This table holds calculated density of states near the Fermi level, mean nearest-neighbour distance and surface energy for 9 films with (110) faces. The method is PBE, and the program is GPAW 26.7.0.

```
crystal       crystal structure    film  DOS within 0.2 eV of the Fermi level (states/eV per atom)  mean nearest-neighbour distance (Å)  surface energy (J/m²)
Co(110)                     fcc  12.4 Å                                                       1.16                               2.4268                   2.47
TaV4(110)                  C2/m   8.1 Å                                                       1.47                               2.4425                   2.45
AlGaCo2(110)             P4/mmm   8.1 Å                                                       0.77                               2.4501                   1.78
Ti2AlCu(110)               Pmmm   7.0 Å                                                       1.19                               2.6765                   1.71
NiPtSi(110)        half-Heusler   7.8 Å                                                       0.55                               2.3694                   1.47
MnGa(110)                P4/mmm  15.3 Å                                                       0.59                               2.6319                   1.41
ScGa(110)             CsCl type   4.7 Å                                                       1.04                               2.9201                   1.16
YRuBi(110)         half-Heusler  11.8 Å                                                       1.21                               2.7761                   0.87
K(110)                      bcc  18.7 Å                                                       0.88                               4.5392                   0.10
```

Crystals with a higher surface energy mostly have a smaller mean nearest-neighbour distance. TaV4(110) and NiPtSi(110) go against this. TaV4(110) has the higher surface energy, 2.45 J/m² to 1.47 J/m², while its mean nearest-neighbour distance of 2.4425 Å is larger than the 2.3694 Å of NiPtSi(110). The surface energy ranges from 0.10 J/m² for K(110) up to 2.47 J/m² for Co(110).